I ran TPSS calculations in VASP for 10 crystals that contain titanium, and the table gives the resulting band gaps. Before these calculations, the structures were relaxed with a different method, LDA. Unlike the other columns, the mean atomic mass is taken from the formula rather than from any calculation.

| crystal | band gap (eV) | mean atomic mass (u) |
|---|---|---|
| Sr2TiMnSe6 (Fm-3m) | 0.000 | 75.19 |
| Sr2TiMnS6 (Fm-3m) | 0.000 | 47.04 |
| TiFeNiRe (P4mm) | 0.000 | 87.15 |
| TiFeIrRe (P4mm) | 0.000 | 120.54 |
| BaTiO3 (cubic perovskite) | 1.910 | 46.64 |
| BaSrTi2O6 (Fm-3m) | 1.955 | 41.67 |
| Zr2TiO6 (Immm) | 1.984 | 36.26 |
| ZrTi3O8 (P2/m) | 2.139 | 30.23 |
| TiSnPb2O6 (Pmm2) | 2.541 | 67.70 |
| Sr2TiSnO6 (P4mm) | 3.275 | 43.78 |

The band gap and the mean atomic mass broadly move in opposite directions. Crystals with a larger band gap mostly have a lower mean atomic mass. Compare TiSnPb2O6 with BaSrTi2O6. The band gap is 2.541 eV for TiSnPb2O6 and 1.955 eV for BaSrTi2O6, so it is larger for TiSnPb2O6, yet the mean atomic mass of TiSnPb2O6, 67.70 u, is higher than the 41.67 u of BaSrTi2O6. Likewise, Sr2TiSnO6 has a larger band gap than Zr2TiO6 (3.275 eV compared with 1.984 eV), while the mean atomic mass of Sr2TiSnO6, 43.78 u, is higher than the 36.26 u found for Zr2TiO6. Of the crystals listed, 6 contain oxygen. Their mean band gap is 2.301 eV, while the others have a mean of 0.000 eV.